## Drude plasma energy and minimum optical phonon frequency of crystals that contain iridium

Values of Drude plasma energy and minimum optical phonon frequency for 12 crystals that contain iridium. They were calculated in the unnamed plane-wave code with PBEsol.

| crystal | structure | Drude plasma energy (eV) | min. optical phonon at Γ (cm⁻¹) |
|---|---|---|---|
| Al3NiIrRu | P3m1 | 4.6 | 155.4 |
| TiAlRhIr | P4mm | 4.3 | 125.4 |
| TiIrWMo | F-43m | 4.4 | 125.4 |
| IrWGe2 | Heusler | 5.6 | 116.4 |
| AlIr2W | P4/mmm | 5.8 | 113.9 |
| Ta2IrW | P4/mmm | 5.1 | 110.0 |
| CdIrSi3 | I4mm | 5.4 | 100.1 |
| NbAl2Ir | P4/mmm | 5.4 | 97.1 |
| PtRhIr2 | P4mm | 7.8 | 95.5 |
| TiCu4Ir | F-43m | 3.2 | 89.5 |
| CuPt4Ir | I422 | 3.5 | −31.0 |
| TiAgIrRu | P3m1 | 4.4 | −60.6 |

There is no clear link between Drude plasma energy and minimum optical phonon frequency here.

A negative value in this table stands for an imaginary phonon frequency. It means the structure is not stable in this form.